## Summary of Young's modulus, elastic constant C11, elastic constant C33 and mean nearest-neighbour distance for crystals of space group R-3m

Below are the Young's modulus, elastic constant C11, elastic constant C33 and mean nearest-neighbour distance of 17 crystals of space group R-3m, as calculated using PET-OMAD-S in UPET 0.3.1.

```
crystal     Young's modulus (GPa)  C11 (GPa)  C33 (GPa)  mean nearest-neighbour distance (Å)
Bi4Te3                      40.74         52       50.2                                 3.10
RbLuTe2                     38.52         46       52.2                                 3.17
ZrSn3Se8                    52.93         68       64.6                                 2.70
Ga6As                       55.49         79       66.9                                 2.42
ScAlBi2                     57.51         80       78.6                                 2.94
RbScSe2                     62.57         75       82.1                                 2.88
Li3Ga2                      72.46         98       88.7                                 2.64
P                          168.01        207       97.3                                 2.30
Al4AuPd                    101.21        165      169.7                                 2.54
Ta2Nb3As5                  125.55        205      189.1                                 2.57
TaCu                       103.23        253      298.2                                 2.76
TiSnN2                     196.15        316      307.6                                 2.21
B6Bi                       272.27        331      313.6                                 1.81
Hf3Sn3N8                   222.41        336      339.5                                 2.11
ZrHf2TaN4                  345.24        428      362.3                                 2.22
Zr3Hf4N7                   367.99        437      384.0                                 2.24
Si2Ge3SnN8                 421.80        498      517.1                                 1.87
```

The data suggest that the mean nearest-neighbour distance is generally smaller for crystals with a higher Young's modulus. This does not hold for every pair. TaCu has the higher Young's modulus (103.23 GPa against 55.49 GPa for Ga6As), yet its mean nearest-neighbour distance is larger: 2.76 Å against 2.42 Å. Zr3Hf4N7 and Hf3Sn3N8 are a further exception: Zr3Hf4N7 has the higher Young's modulus (367.99 GPa against 222.41 GPa), yet its mean nearest-neighbour distance, at 2.24 Å, is larger than that of Hf3Sn3N8 at 2.11 Å. The mean nearest-neighbour distance ranges from 1.81 Å for B6Bi to 3.17 Å for RbLuTe2.